### Elastic constant C33, Poisson's ratio and bulk modulus of crystals of space group I4/mmm: calculated values

Scope: 10 crystals of space group I4/mmm. Quantities: elastic constant C33, Poisson's ratio and bulk modulus. Method: SevenNet-0, run in SevenNet.

```
crystal	C33 (GPa)	Poisson's ratio	bulk modulus (GPa)
Y4AlN5	282.71	0.25	161.0
Zr4HfC2N3	486.66	0.29	242.1
Sn4PbTe4Se	102.19	0.27	37.3
K2MgH4	36.99	0.23	29.1
Sr4Bi2O	57.54	0.33	34.9
Sr4Sb2O	63.48	0.33	40.3
Sr2Ti2P2OF2	90.18	0.30	85.1
Sr4As2O	73.55	0.30	41.5
LiAgS	44.20	0.39	30.9
La2Cu2PbO6	199.62	0.37	128.3
```

As a rule, the elastic constant C33 is higher for the crystals whose bulk modulus is higher. One exception is Sr4As2O against Sn4PbTe4Se: Sr4As2O has the higher bulk modulus (41.5 GPa against 37.3 GPa), yet its elastic constant C33 is lower (73.55 GPa against 102.19 GPa).